Crystals that contain gold, calculated densities of states near the Fermi level

Listed: 12 crystals that contain gold, with their densities of states near the Fermi level from WC calculations in SIESTA 5.4.2. Structural relaxation was done separately, with PBEsol. Mean atomic mass: taken from the formula, not from the calculations.

| crystal | structure | mean atomic mass (u) | DOS within 0.2 eV of the Fermi level (states/eV per atom) |
|---|---|---|---|
| AlAu | Pnma | 112 | 0.23 |
| AlCdAuO4 | R3m | 57 | 0.27 |
| InAu2 | I4/mcm | 170 | 0.28 |
| AlAuHgO4 | R3m | 70 | 0.31 |
| Mg6CuAu | P4/mmm | 51 | 0.33 |
| CuAuSb | Pmm2 | 127 | 0.35 |
| Al3Ni2Au3 | P4mm | 99 | 0.38 |
| In2AuSb2 | P-1 | 134 | 0.39 |
| AgAuPt2 | C2/m | 174 | 0.48 |
| Ti2CuAu | P4mm | 89 | 0.55 |
| Ni4CuAuSn2 | Amm2 | 92 | 0.59 |
| NiAuO2 | P-4m2 | 72 | 0.68 |

Sorting by density of states near the Fermi level gives no clear order in the mean atomic mass. The 3 crystals that contain nickel have a mean density of states near the Fermi level of 0.55 states/eV per atom, the others one of 0.35 states/eV per atom.